### On the formation energy, density, mean nearest-neighbour distance and band gap of crystals of four elements

The table below lists the formation energy, density, mean nearest-neighbour distance and band gap of 15 crystals of four elements. All values were calculated with LDA using GPAW.

| crystal | structure | formation energy (eV/atom) | density (g/cm³) | mean nearest-neighbour distance (Å) | band gap (eV) |
|---|---|---|---|---|---|
| YScAl2O6 | I-42m | -3.588 | 5.0 | 1.92 | 3.0 |
| Sr2NbAlO6 | Fm-3m | -3.426 | 5.7 | 2.06 | 3.1 |
| MgZn2SeS2 | P3m1 | -1.014 | 4.0 | 2.32 | 1.8 |
| Zr3Mo3C2N4 | P3m1 | -0.923 | 8.2 | 2.20 | 0.0 |
| ZrTiSi3Ge | C2 | -0.601 | 5.4 | 2.59 | 0.0 |
| LuYB4C4 | P4/m | -0.489 | 6.2 | 1.72 | 0.0 |
| Al3GaTe2Se2 | P3m1 | -0.473 | 4.4 | 2.51 | 0.6 |
| Cu2ZnSnSe4 | I-42m | -0.363 | 5.9 | 2.39 | 0.0 |
| La2GaInAg4 | R-3m | -0.326 | 8.8 | 2.99 | 0.0 |
| WMoSi2Ge2 | P4mm | -0.301 | 9.6 | 2.60 | 0.0 |
| Cu2HgSiSe4 | I-42m | -0.286 | 6.5 | 2.36 | 0.0 |
| CoPtMo2Si8 | P2/m | -0.255 | 6.3 | 2.36 | 0.0 |
| Ga3Au2Ir2Sn3 | Pm | -0.216 | 11.8 | 2.54 | 0.0 |
| AlGaIn2Sb4 | P-42m | -0.110 | 5.5 | 2.68 | 0.1 |
| Cu3BiAs2P | P-6m2 | 0.632 | 5.9 | 2.37 | 0.0 |

The density ranges from 4.0 g/cm³ for MgZn2SeS2 to 11.8 g/cm³ for Ga3Au2Ir2Sn3. The band gap tends to be smaller where the density is higher. The tendency does not hold for Sr2NbAlO6 and Al3GaTe2Se2. Here Sr2NbAlO6 has the higher density (5.7 g/cm³, against 4.4 g/cm³ for Al3GaTe2Se2), but its band gap, 3.1 eV, is larger than the 0.6 eV found for Al3GaTe2Se2. The 4 crystals that contain aluminium have a mean density of 5.2 g/cm³, while the mean for the remaining crystals is 7.1 g/cm³.